**Comparison of point defects in crystals that contain silicon by defect formation energy and outward shift of the neighbours**

We calculated the defect formation energy and outward shift of the neighbours for 12 point defects in crystals that contain silicon using SevenNet-0+D3(BJ) in SevenNet, and the results are gathered in the table.

```
crystal,crystal structure,defect,defect formation energy (eV),mean outward shift of neighbours (Å)
Si2N2O,Cmc2_1,"N vacancy, cell of 29 atoms",5.35,-0.179
Si3GeO8,C2,"O vacancy (site 4 of 4), cell of 23 atoms",5.29,-0.305
Si3SnO8,C2,"O vacancy (site 1 of 4), cell of 23 atoms",5.21,-0.318
Si3Ge3N8,P3,"N vacancy (site 6 of 8), cell of 27 atoms",5.46,-0.129
Si2GeN4,P2_1/m,"Si-on-Ge antisite, cell of 28 atoms",-2.42,-0.080
SiGeO4,Pc,"O vacancy (site 4 of 4), cell of 23 atoms",3.42,-0.253
Ca3SiO5,R3m,"Ca vacancy (site 1 of 3), cell of 26 atoms",7.91,0.249
SiSn7,P-43m,"Sn-on-Si antisite, cell of 32 atoms",0.04,0.213
CaCdSi2O6,C2/c,"Cd vacancy, cell of 39 atoms",4.92,0.078
TiSiO4,Cmmm,"Si vacancy, cell of 23 atoms",13.43,0.227
Zr2SiGeO8,I-4,"Ge-on-Zr antisite (site 2 of 2), cell of 24 atoms",7.09,-0.051
SiGe,Cm,"Ge-on-Si antisite (next to 3 Ge and 1 Si), −2% biaxial strain in the (11-20) plane, cell of 32 atoms",-0.02,0.034
```

The defect formation energy spans a range from -2.42 eV for the Si-on-Ge antisite in Si2GeN4 up to 13.43 eV for the Si vacancy in TiSiO4, which mark the lowest and highest values in the set. Knowing the outward shift of the neighbours of a crystal here tells you little about its defect formation energy, because the two do not track each other in any clear way. If you separate out the 8 crystals that contain oxygen, their mean defect formation energy comes to 6.58 eV. The remaining crystals have a mean of 0.77 eV.

The defects are neutral, and their energies are for atoms exchanged with the pure elements.